For 13 crystals that contain boron, the minimum direct gaps were calculated with LAK using VASP 6.6.1, and the results are given in the following table. The structures used here had previously been relaxed with PBEsol. Unlike the other columns, the mean atomic mass was taken from the formula rather than calculated.

| crystal | structure | mean atomic mass (u) | minimum direct gap (eV) |
|---|---|---|---|
| BAs | zinc blende | 42.87 | 3.6 |
| LaCo3B4O12 | R32 | 27.55 | 2.0 |
| ScGaB2N4 | Amm2 | 24.04 | 2.7 |
| Al2B3N5 | R3m | 15.64 | 4.6 |
| BaGaBO3F2 | P6_3/m | 37.98 | 6.6 |
| Y3ScIn4B4N12 | P3m1 | 40.93 | 0.7 |
| LiBeBO3 | P-1 | 12.46 | 7.3 |
| BP | zinc blende | 20.89 | 3.8 |
| In2BAsP2 | I-4m2 | 62.89 | 0.5 |
| Al2B2PN3 | P3m1 | 18.57 | 1.8 |
| GaB2Sb3 | Cc | 76.10 | 1.3 |
| Ga2InB2P5 | I-4m2 | 43.08 | 1.0 |
| AlBSbP | P3m1 | 47.63 | 1.7 |

The minimum direct gap ranged from 0.5 eV for In2BAsP2 to 7.3 eV for LiBeBO3. A smaller minimum direct gap was usually found in the crystals whose mean atomic mass was higher. Compared with Al2B2PN3, BaGaBO3F2 had a higher mean atomic mass, 37.98 u against 18.57 u, and yet a larger minimum direct gap, 6.6 eV against 1.8 eV, contrary to the tendency. A further exception was AlBSbP: its mean atomic mass of 47.63 u was higher than that of Y3ScIn4B4N12 (40.93 u), yet its minimum direct gap (1.7 eV) was larger than the 0.7 eV found for Y3ScIn4B4N12. Averaged over the 3 crystals that contain oxygen, the minimum direct gap was 5.3 eV, and over the remaining ones 2.2 eV.